# The electron affinity and ionisation energy of films that contain germanium

The table below lists the electron affinity and ionisation energy of 15 films that contain germanium. I calculated all values with WC in GPAW. For the structures themselves I relied on a prior relaxation with r2SCAN.

| crystal | crystal structure | film | electron affinity (eV) | ionisation energy (eV) |
|---|---|---|---|---|
| Mg2Ge(111) | antifluorite | 3.7 Å | 3.0 | 3.6 |
| GePb3C2(11-20) | P3m1 | 5.9 Å | 3.6 | 4.0 |
| Si2GeSnC2(100) | I-4m2 | 3.5 Å | 3.7 | 4.0 |
| Si4GeSn(010) | Imm2 | 6.0 Å, H-capped | 3.2 | 4.2 |
| GePb2C(11-20) | R3m | 4.0 Å | 3.9 | 4.3 |
| Si3GeSn2(11-20) | P3m1 | 8.2 Å, H-capped | 3.4 | 4.4 |
| Ge2BiSbTe5(010) | Cm | 6.1 Å | 3.6 | 4.5 |
| SiGe(010) | Cm | 5.9 Å, H-capped | 3.1 | 4.6 |
| GeSnTeSe(11-20) | R3m | 4.2 Å | 3.9 | 4.8 |
| MgGeO3(001) | Pnma | 9.9 Å | 4.8 | 6.8 |
| Al2SiGeO7(010) | Cm | 7.8 Å | 4.4 | 7.3 |
| ZrGeO4(010) | P2_1/c | 7.0 Å | 4.6 | 7.4 |
| TiGeO4(010) | Cmmm | 13.0 Å | 6.4 | 7.7 |
| SiGeO4(100) | Cmmm | 15.3 Å | 5.2 | 7.9 |
| GeO2(0001) | P3_221 | 7.6 Å | 5.3 | 8.2 |

Of all the crystals here, GeO2(0001) has the highest ionisation energy (8.2 eV), while Mg2Ge(111) has the lowest (3.6 eV). Crystals with a higher ionisation energy mostly have a larger electron affinity as well. SiGe(010) and Si2GeSnC2(100) go against this: with 4.6 eV against 4.0 eV, SiGe(010) has the higher ionisation energy, while its electron affinity (3.1 eV) is smaller than that of Si2GeSnC2(100) (3.7 eV). If I take the 6 crystals that contain oxygen, their ionisation energies average 7.5 eV. For the rest of the table the average is 4.3 eV.